Computed minimum direct gap, ionisation energy and electron affinity of films with (110) faces

Calculations with PBE0@PBE in GPAW supplied the minimum direct gap, ionisation energy and electron affinity shown here for 11 films with (110) faces. Prior to these calculations, PBE was used to relax the structures.

```
crystal        crystal structure             film  minimum direct gap (eV)  ionisation energy (eV)  electron affinity (eV)
C(110)                   diamond  5.1 Å, H-capped                      3.9                     4.5                    0.59
Pb2SeS(110)               P4/mmm            6.1 Å                      2.7                     5.2                    2.51
GaAs(110)            zinc blende           16.3 Å                      1.9                     5.6                    3.67
SiGe(110)            zinc blende  4.0 Å, H-capped                      3.6                     5.8                    2.21
SiC(110)             zinc blende  9.3 Å, H-capped                      3.6                     6.1                    2.44
InP(110)             zinc blende            4.2 Å                      3.2                     6.2                    3.01
TlI(110)               rock salt           12.6 Å                      3.5                     6.2                    2.71
AlP(110)             zinc blende           11.7 Å                      3.1                     6.5                    3.92
AlN(110)             zinc blende            7.8 Å                      4.6                     6.8                    2.55
Cd2As2O7(110)               C2/m           16.7 Å                      4.5                     9.0                    4.79
SnSiO4(110)               C222_1           15.8 Å                      5.2                    10.0                    5.01
```

Values of ionisation energy range from 4.5 eV for C(110) up to 10.0 eV for SnSiO4(110). Sorting by ionisation energy shows a tendency: the higher the ionisation energy, the larger the electron affinity, with some departures. AlN(110) and GaAs(110) run against this tendency: AlN(110) has the higher ionisation energy of the two (6.8 eV against 5.6 eV), yet its electron affinity is smaller (2.55 eV against 3.67 eV).